## Table of effective hole mass and mean nearest-neighbour distance for single layers

Listed in this table are 13 single layers, together with their effective hole mass and mean nearest-neighbour distance. All values were calculated with PBEsol using GPAW.

```
crystal     hole mass (mₑ)  mean nearest-neighbour distance (Å)
GeTe                 0.071                                 2.70
Hf2TeSeS2            0.194                                 2.60
Al8Te4SeS3           0.209                                 2.50
ZnSnSe2              0.227                                 2.54
HfS2                 0.238                                 2.53
GeAs                 0.312                                 2.45
AlCuTe2              0.376                                 2.65
WS2                  0.409                                 2.40
W3TeS5               0.466                                 2.43
Zr2P2BrCl            0.606                                 2.64
BiSb3Te6             0.619                                 3.00
GeSnO2               1.341                                 1.99
YCl3                 1.431                                 2.62
```

The values of the effective hole mass and those of the mean nearest-neighbour distance vary independently of one another, as far as this table shows. A mean effective hole mass of 0.210 mₑ is found for the 3 crystals that contain selenium, and one of 0.587 mₑ for all other crystals in the table.